## The gap between filled and empty levels and maximum atomic spin moment of point defects in crystals that contain niobium, as calculated

Below, the gap between filled and empty levels and maximum atomic spin moment are listed for 14 point defects in crystals that contain niobium. These values were obtained from calculations with r2SCAN in the unnamed plane-wave code. The calculations were done on structures that had previously been relaxed with PBEsol.

```
crystal      crystal structure                                      defect  gap between filled and empty levels (eV)  max. spin moment of an atom (μB)
Lu2NbVO8                   I-4                  Eu-doped, cell of 24 atoms                                     0.888                             5.941
YNbO4                     P2/c                Nb vacancy, cell of 23 atoms                                     0.000                             0.883
NbGa2SbO8                   Cm  Ga vacancy (site 2 of 2), cell of 35 atoms                                     0.000                             0.827
CsNbWO6                   Imma                 W vacancy, cell of 35 atoms                                     0.225                             0.698
K2NbSbO6                  Pmm2                Sb vacancy, cell of 39 atoms                                     0.000                             0.640
NbVO5                       Cc                                       10% N                                     0.997                             0.580
Ta3NbO10                  Amm2                  As-doped, cell of 28 atoms                                     1.342                             0.388
NbAlO4                    Pnc2                  Zn-doped, cell of 24 atoms                                     0.326                             0.353
Cs2NbCuSe4                Fddd                                      25% Zn                                     0.275                             0.311
Y2TaNbO8                    P1                   P-doped, cell of 24 atoms                                     0.826                             0.229
NaLiNb2O6                   R3                  Cl-doped, cell of 40 atoms                                     0.871                             0.212
Ba2ScNbO6                Fm-3m                  Sr-doped, cell of 40 atoms                                     0.000                             0.178
TaNbAl2N4O2                 P1   N vacancy (site 1 of 4), cell of 29 atoms                                     0.640                             0.143
Ba2LaNbO6                 C2/m                  Sr-doped, cell of 40 atoms                                     0.000                             0.077
```

Within this table, the maximum atomic spin moment gives no clear indication of the gap between filled and empty levels. A mean gap between filled and empty levels of 0.936 eV is found for the 3 crystals that contain tantalum, compared with 0.326 eV for the rest.